# Calculated densities for crystals that contain niobium

For 12 crystals that contain niobium, we calculated the densities with PBEsol, using the unnamed code. The results are collected in the following table. The column with the mean atomic mass needs no calculation, since the formula alone determines it.

| crystal | mean atomic mass (u) | density (g/cm³) |
|---|---|---|
| NbIr6Ge6 (P6/mmm) | 129.39 | 13.92 |
| TaNbCo8Mo2 (P3m1) | 78.10 | 10.90 |
| Ta2NbWO8 (P-1) | 63.89 | 9.24 |
| NbAl4Ru5 (P4/m) | 70.62 | 8.59 |
| Nb3V3CoRh (R3) | 74.17 | 8.51 |
| ZrNb2Pb3O9 (P4mm) | 69.51 | 8.46 |
| BaSrNb6O12 (R3m) | 48.72 | 6.79 |
| Li2TaNbP2I2 (P-6m2) | 75.44 | 6.40 |
| ZrTiNb2B8 (Cmmm) | 34.28 | 6.21 |
| HfTi2NbO8 (Cmm2) | 41.26 | 6.10 |
| Ba3Nb2O8 (R-3m) | 55.83 | 5.46 |
| Li4Ti3Nb (Im-3m) | 33.03 | 3.63 |

- In most cases, the crystal with the higher density also has the higher mean atomic mass.
- An exception: Ta2NbWO8 has a density of 9.24 g/cm³ and Li2TaNbP2I2 one of 6.40 g/cm³, so the density of Ta2NbWO8 is higher. Even so, the mean atomic mass of Ta2NbWO8 (63.89 u) is lower than that of Li2TaNbP2I2 (75.44 u).
- The density of Li2TaNbP2I2 is lower than that of Ta2NbWO8, despite its heavier atoms. Its atoms take up more room (19.577 Å³ against 11.479 Å³ per atom), and since density is mean atomic mass divided by volume per atom, this is what decides it.
- The tendency also breaks down for ZrTiNb2B8 and Ba3Nb2O8. Although ZrTiNb2B8 has a higher density than Ba3Nb2O8, 6.21 g/cm³ versus 5.46 g/cm³, its mean atomic mass of 34.28 u is lower than the 55.83 u of Ba3Nb2O8.
- Although the atoms of Ba3Nb2O8 are heavier, it is the less dense of the two. The reason is that they take up more room: a volume per atom of 16.983 Å³ against 9.162 Å³ for ZrTiNb2B8. Density is mean atomic mass over volume per atom, so the extra room more than makes up for the heavier atoms.

These calculations say nothing about whether every crystal here can be made, and some are known only on paper.